# Computed mean nearest-neighbour distance, surface energy and density of states near the Fermi level in films that contain tungsten

For 7 films that contain tungsten I calculated the mean nearest-neighbour distance, surface energy and density of states near the Fermi level with PBE, using the unnamed code, and the following table sets out the results.

\begin{tabular}{lrrrrr}
\hline
crystal & crystal structure & film & mean nearest-neighbour distance (Å) & surface energy (J/m²) & DOS within 0.2 eV of the Fermi level (states/eV per atom) \\
\hline
W5Mo2(100) & Fmmm & 7.9 Å & 2.588 & 3.777 & 0.952 \\
NbWMo2(010) & Cmm2 & 4.5 Å & 2.574 & 2.690 & 0.984 \\
Co3W(0001) & P6\_3/mmc & 4.1 Å & 2.390 & 2.600 & 1.143 \\
TaWN2(100) & Imm2 & 4.4 Å & 2.104 & 2.541 & 0.910 \\
TiAl4W(010) & Amm2 & 5.8 Å & 2.702 & 1.757 & 0.822 \\
HfWO4(010) & Cmmm & 3.5 Å & 2.004 & 1.032 & 0.467 \\
Tl2WCl6(111) & Fm-3m & 11.6 Å & 2.586 & 0.036 & 1.264 \\
\hline
\end{tabular}

I can make out no clear relation between surface energy and mean nearest-neighbour distance in this table. At one end of the range in surface energy stands W5Mo2(100) with 3.777 J/m², at the other Tl2WCl6(111) with 0.036 J/m².